Ionisation energy, band gap and electron affinity of films that contain oxygen

For 10 films that contain oxygen, the table gives ionisation energy, band gap and electron affinity as calculated with WC in SIESTA. These calculations use structures previously relaxed with PBEsol.

| crystal | crystal structure | film | ionisation energy (eV) | band gap (eV) | electron affinity (eV) |
|---|---|---|---|---|---|
| Ba2LaNbO6(010) | C2/m | 9.1 Å | 4.826 | 2.304 | 2.522 |
| BaLa2HfO6(001) | P2_1/c | 17.4 Å | 3.801 | 3.370 | 0.431 |
| AlInO3(11-20) | R3m | 6.5 Å | 6.558 | 1.659 | 4.899 |
| Al2O3(100) | C2/m | 17.2 Å | 6.950 | 4.237 | 2.714 |
| AlHO2(010) | Pnma | 4.3 Å | 8.427 | 3.860 | 4.566 |
| MgTaNbO6(100) | P-42_1m | 9.5 Å | 7.766 | 2.749 | 5.017 |
| Sr2TiO4(001) | I4/mmm | 18.8 Å | 3.555 | 1.942 | 1.613 |
| LiTaO3(11-20) | R3c | 7.7 Å | 6.872 | 2.995 | 3.877 |
| Cu3AuO2(0001) | R-3m | 5.8 Å | 5.768 | 0.472 | 5.296 |
| Ti2N2O(010) | Cmc2_1 | 6.0 Å | 4.607 | 2.260 | 2.348 |

Of all entries, AlHO2(010) has the highest ionisation energy (8.427 eV) and Sr2TiO4(001) the lowest (3.555 eV). As a rule, where the ionisation energy is higher, the electron affinity is larger too.

One exception is Al2O3(100). Its ionisation energy is higher than that of Cu3AuO2(0001), 6.950 eV against 5.768 eV, but its electron affinity is smaller, 2.714 eV against 5.296 eV. The 3 crystals that contain aluminium have a mean ionisation energy of 7.312 eV, the others one of 5.314 eV.